# Table of volume per atom, band gap, lattice parameter b and lattice parameter c, crystals of space group P2_12_12

For 6 crystals of space group P2_12_12, the volume per atom, band gap, lattice parameter b and lattice parameter c were calculated with PBEsol in Quantum ESPRESSO. The values are given below.

```
crystal	volume per atom (Å³)	band gap (eV)	b (Å)	c (Å)
SiGeO4	8.5	3.34	4.645	5.207
NbAlO4	10.2	2.29	4.940	5.493
HfTiO4	11.2	2.74	5.071	5.616
HfO2	10.7	3.80	5.142	4.895
ZrHfO4	12.1	4.41	5.187	5.682
FeSeS	14.5	0.48	5.524	6.890
```

Where the volume per atom is larger, the lattice parameter c is mostly larger too. An exception is HfO2: its volume per atom is larger than that of SiGeO4 (10.7 Å³ against 8.5 Å³), yet its lattice parameter c is smaller (4.895 Å against 5.207 Å). The largest lattice parameter c in the table is found for FeSeS (6.890 Å), the smallest for HfO2 (4.895 Å).